Calculated band gaps of crystals of space group R3m that contain oxygen

For 12 crystals of space group R3m that contain oxygen, the band gaps listed here come from calculations with WC, carried out in FLEUR MaX-R8.1. The crystal structures used here had previously been brought to equilibrium with PBE. The mean atomic mass shown alongside follows from the formula alone and is not a calculated result.

| crystal | band gap (eV) | mean atomic mass (u) |
|---|---|---|
| NaNbO3 | 2.395 | 32.78 |
| BaSrTi2O6 | 2.300 | 41.67 |
| In2O3 | 0.393 | 55.53 |
| InGaZnO4 | 1.022 | 44.85 |
| BaTiO3 | 2.571 | 46.64 |
| BaPbSO | 1.843 | 98.15 |
| CaTiO3 | 2.362 | 27.19 |
| PbTiO3 | 2.380 | 60.61 |
| SrHfO3 | 3.748 | 62.82 |
| LiNbO3 | 2.779 | 29.57 |
| KNbO3 | 2.404 | 36.00 |
| ZnCdO2 | 0.000 | 52.45 |

The largest band gap in the table belongs to SrHfO3, at 3.748 eV, while ZnCdO2 sits at the other end with 0.000 eV. Comparing the band gap with the mean atomic mass reveals no obvious pattern among these crystals.

When only one element changes, down a group of the periodic table, the band gap goes up at some steps and down at others: LiNbO3 2.779 eV, NaNbO3 2.395 eV, KNbO3 2.404 eV. With a band gap of 2.362 eV for CaTiO3 and 2.380 eV for PbTiO3, the two crystals are nearly matched, but their mean atomic mass is not, at 27.19 u and 60.61 u.